# Distance to the site's neighbours and maximum atomic spin moment computed for a set of point defects in crystals that contain iron

For 11 point defects in crystals that contain iron, the distance to the site's neighbours and maximum atomic spin moment were calculated with PBEsol in VASP and are given in the table.

| crystal | crystal structure | defect | mean distance to neighbours (Å) | max. spin moment of an atom (μB) |
|---|---|---|---|---|
| CrFeO3 | R-3 | Ti-doped, cell of 40 atoms | 1.970 | 3.683 |
| Ba2NbFeO6 | P4/mmm | 8.33% F | 2.165 | 3.408 |
| Fe | bcc | 12.5% Mn | 2.410 | 2.073 |
| Fe3N | P6_322 | C-doped, cell of 24 atoms | 1.891 | 1.962 |
| FeCo2Ni | P4/mmm | Ga-doped, cell of 32 atoms | 2.493 | 2.574 |
| FeCoNiPt | P2/m | 12.5% Zn | 2.600 | 2.852 |
| ZrFe2 | I4_1/amd | Sc-doped, −1.5% biaxial strain in the (001) plane, cell of 24 atoms | 2.878 | 1.688 |
| MnFe2Ni9 | P4/mmm | 5.56% Au | 2.558 | 3.373 |
| FeNi3 | I4/mmm | 20% Cu | 2.475 | 2.729 |
| Fe3Co5Pt8 | Amm2 | 20% Mn | 2.672 | 3.356 |
| Fe6Co5Ni | Pmmm | 16.7% Cu | 2.459 | 2.730 |

Within this table, the distance to the site's neighbours cannot be read from the maximum atomic spin moment. The distance to the site's neighbours ranges from 1.891 Å for C-doped Fe3N to 2.878 Å for Sc-doped ZrFe2.